Here we turn to 6 crystals of three elements. Their mean nearest-neighbour distance and Fermi velocity, as listed in the table, come from calculations with HSE12s performed in the unnamed plane-wave code.

```
crystal,structure,mean nearest-neighbour distance (Å),mean Fermi velocity (×10⁵ m/s)
Al2NiAg,Heusler,2.6222,14.0
TaRuGe,P-6m2,2.5831,7.6
NbRuGe,P-6m2,2.5827,7.3
Al2NiPt,Heusler,2.5709,10.9
Al2NiRh,Heusler,2.5290,6.7
VRuGe,P-6m2,2.5087,5.5
```

The table shows a general tendency for the Fermi velocity to rise with the mean nearest-neighbour distance, even if individual crystals depart from it. The tendency is not without exceptions. Thus TaRuGe has a larger mean nearest-neighbour distance than Al2NiPt (2.5831 Å against 2.5709 Å), yet its Fermi velocity is lower: 7.6 ×10⁵ m/s compared with 10.9 ×10⁵ m/s. Replacing one element by the next member below it in the same group, as in VRuGe 5.5 ×10⁵ m/s, NbRuGe 7.3 ×10⁵ m/s, TaRuGe 7.6 ×10⁵ m/s, raises the Fermi velocity at every step.